All of the numbers in the following table come from calculations with LDA, run in SIESTA. They give the maximum gap near the Fermi level and maximum atomic spin moment of 10 point defects in crystals that contain oxygen. The geometry of each crystal was taken from a previous relaxation, which used r2SCAN as its method.

| crystal | crystal structure | defect | max. gap near the Fermi level (eV) | max. spin moment of an atom (μB) |
|---|---|---|---|---|
| SiO2 | P3_121 | Ga-doped, cell of 27 atoms | 5.3 | 0.20 |
| BaWO4 | I4_1/a | Nb-doped, cell of 24 atoms | 4.3 | 0.22 |
| YTaO4 | P2/c | Sn-doped, cell of 24 atoms | 4.0 | 0.26 |
| Li7NbO6 | R3 | Li vacancy (site 2 of 3), cell of 27 atoms | 3.6 | 0.43 |
| LiNbO3 | R-3 | Sn-doped, cell of 40 atoms | 3.5 | 0.21 |
| ZrHfO4 | Pmn2_1 | Zr vacancy, cell of 23 atoms | 3.3 | 0.79 |
| Li2O | antifluorite | As-doped, cell of 48 atoms | 2.8 | 0.47 |
| HfTiO4 | P2_12_12 | Ta-doped, cell of 24 atoms | 2.8 | 0.27 |
| BaAl2O4 | P6_322 | P-doped, cell of 42 atoms | 2.7 | 0.74 |
| SnO2 | P4_2/mnm | N-doped, cell of 48 atoms | 0.7 | 0.75 |

If we sort the table by maximum gap near the Fermi level, Ga-doped SiO2 comes out on top with 5.3 eV, and N-doped SnO2 sits at the bottom with 0.7 eV. There is a clear inverse trend between the maximum gap near the Fermi level and the maximum atomic spin moment. On the whole, the crystals with a larger maximum gap near the Fermi level show a smaller maximum atomic spin moment. We should not expect the rule to hold for every pair. For Sn-doped YTaO4 and Sn-doped LiNbO3, the maximum gap near the Fermi level values are 4.0 eV and 3.5 eV, so Sn-doped YTaO4 has the larger one, but the maximum atomic spin moment values are 0.26 μB and 0.21 μB, and the maximum atomic spin moment of Sn-doped YTaO4 is larger.